Table of band gap, effective hole mass and volume per atom for crystals that contain lead

Listed below are 6 crystals that contain lead together with their band gap, effective hole mass and volume per atom, as obtained from calculations with PBEsol in VASP. Mean atomic masses are also listed. They follow from the formula of each crystal rather than from the calculations.

```json
[
  {"crystal": "MgSc2PbO6 (Imm2)", "band gap (eV)": 0.544, "hole mass (mₑ)": 1.0, "volume per atom (Å³)": 12.1, "mean atomic mass (u)": 42},
  {"crystal": "Pb3O4 (P4_2/mbc)", "band gap (eV)": 1.162, "hole mass (mₑ)": 1.1, "volume per atom (Å³)": 18.6, "mean atomic mass (u)": 98},
  {"crystal": "SrTiSnPbO6 (P4/mmm)", "band gap (eV)": 1.771, "hole mass (mₑ)": 1.2, "volume per atom (Å³)": 12.7, "mean atomic mass (u)": 56},
  {"crystal": "Cd2PbTe3 (P3m1)", "band gap (eV)": 0.950, "hole mass (mₑ)": 0.5, "volume per atom (Å³)": 37.8, "mean atomic mass (u)": 136},
  {"crystal": "LaNbPb2O6 (Fm-3m)", "band gap (eV)": 1.569, "hole mass (mₑ)": 0.5, "volume per atom (Å³)": 15.7, "mean atomic mass (u)": 74},
  {"crystal": "SrCe2PbO6 (R3)", "band gap (eV)": 1.914, "hole mass (mₑ)": 4.2, "volume per atom (Å³)": 16.1, "mean atomic mass (u)": 67}
]
```

Among the entries, SrCe2PbO6 has the largest band gap, at 1.914 eV, and MgSc2PbO6 has the smallest band gap, at 0.544 eV. The band gap and the effective hole mass show a broad tendency to go together. Crystals with a larger band gap mostly also have a larger effective hole mass. Against this tendency, LaNbPb2O6 has a larger band gap than MgSc2PbO6 (1.569 eV and 0.544 eV) but a smaller effective hole mass (0.5 mₑ and 1.0 mₑ).